**Sheets that contain oxygen: electron affinity, band gap and ionisation energy**

This table gathers 7 sheets that contain oxygen and gives the electron affinity, band gap and ionisation energy of each, as LDA predicts them in SIESTA 5.4.2. The structures come from an earlier relaxation with r2SCAN+rVV10.

```
crystal            form  electron affinity (eV)  band gap (eV)  ionisation energy (eV)
MgH2O2         2 layers                    0.71            4.0                    4.67
HfSnO3     single layer                    2.19            3.4                    5.58
NbSn2BiO6  single layer                    2.93            2.7                    5.62
TiGeO3     single layer                    4.18            1.7                    5.89
Hg2MoO4    single layer                    4.39            2.5                    6.84
B2O3           4 layers                    3.22            4.4                    7.65
WMoO6          2 layers                    7.50            1.2                    8.72
```

Crystals with a larger band gap mostly have a smaller electron affinity. With a band gap of 4.4 eV, B2O3 outranks HfSnO3 at 3.4 eV. Its electron affinity, however, comes out larger: 3.22 eV for B2O3 against 2.19 eV for HfSnO3. The band gap ranges from 1.2 eV for WMoO6 up to 4.4 eV for B2O3.